**Computed volume per atom, density and formation energy for crystals of space group Imm2 that contain ruthenium**

We calculated the volume per atom, density and formation energy of 11 crystals of space group Imm2 that contain ruthenium with PBE, using VASP 6.6.1, and collected the results in the table. The mean atomic mass is not a calculated result. It follows directly from the formula.

| crystal | volume per atom (Å³) | mean atomic mass (u) | density (g/cm³) | formation energy (eV/atom) |
|---|---|---|---|---|
| CoCuRu | 12.21 | 74.52 | 10.130 | 0.2487 |
| CoNiRu | 11.68 | 72.90 | 10.363 | 0.1173 |
| CoRhRu | 12.86 | 87.64 | 11.313 | 0.0859 |
| Rh3Ru | 13.99 | 102.45 | 12.161 | 0.0367 |
| CoIrRu | 13.02 | 117.41 | 14.979 | 0.0226 |
| CoPtRuSi6 | 14.70 | 58.18 | 6.572 | -0.4091 |
| Co2Ni2RuSi10 | 13.45 | 41.14 | 5.079 | -0.4098 |
| SrRu2PbO6 | 12.56 | 59.30 | 7.840 | -1.3904 |
| Sr2RuS2O2 | 18.54 | 53.20 | 4.765 | -1.5361 |
| BaSrRu2O6 | 12.91 | 52.31 | 6.726 | -1.7643 |
| SrCaRu2O6 | 12.11 | 42.58 | 5.840 | -1.8112 |

Start with the extremes: the density is highest for CoIrRu, at 14.979 g/cm³, and lowest for Sr2RuS2O2, at 4.765 g/cm³. Where the density is higher, the mean atomic mass is usually higher too. Sr2RuS2O2 and SrCaRu2O6 break the rule: SrCaRu2O6 has a higher density (5.840 g/cm³ against 4.765 g/cm³) and still a lower mean atomic mass (42.58 u against 53.20 u). Density is mean atomic mass over volume per atom. For Sr2RuS2O2 the volume per atom is 18.54 Å³ and for SrCaRu2O6 it is 12.11 Å³, so Sr2RuS2O2 ends up less dense even though its atoms are heavier. The 4 crystals that contain oxygen have a mean density of 6.293 g/cm³, the others one of 10.085 g/cm³.

Calculations like these do not tell us whether all of these crystals can be made. Some of them exist only on paper.